Crystals of space group Cm that contain carbon: mean nearest-neighbour distance and density

For 11 crystals of space group Cm that contain carbon we ran SevenNet-0 calculations in SevenNet. The table shows the resulting mean nearest-neighbour distance and density. The mean atomic mass in the table is not a calculated result. It follows directly from the formula.

| crystal | mean nearest-neighbour distance (Å) | density (g/cm³) | mean atomic mass (u) |
|---|---|---|---|
| Si5C7 | 1.72 | 3.2 | 18.7 |
| SiC | 1.79 | 3.1 | 20.0 |
| Si4GeC3 | 1.86 | 3.5 | 27.6 |
| Si6GeC3 | 1.89 | 3.2 | 27.7 |
| Si7GeC8 | 1.90 | 3.5 | 22.8 |
| Si3GeC | 2.02 | 3.4 | 33.8 |
| GePb4C3 | 2.12 | 9.0 | 117.2 |
| Si9C | 2.19 | 2.4 | 26.5 |
| TiTa5Si3C3 | 2.26 | 10.7 | 89.4 |
| HfTa5Si3C3 | 2.27 | 11.7 | 100.3 |
| Ge11C | 2.33 | 5.3 | 67.6 |

Ge11C comes out on top in mean nearest-neighbour distance, at 2.33 Å, while Si5C7 sits at the bottom with 1.72 Å. If you compare pairs of crystals, the one with the higher mean atomic mass mostly also has the larger mean nearest-neighbour distance. An example that breaks the pattern: GePb4C3 (mean atomic mass 117.2 u, mean nearest-neighbour distance 2.12 Å) and Ge11C (mean atomic mass 67.6 u, mean nearest-neighbour distance 2.33 Å). Although the mean atomic mass of GePb4C3 is higher, its mean nearest-neighbour distance is smaller.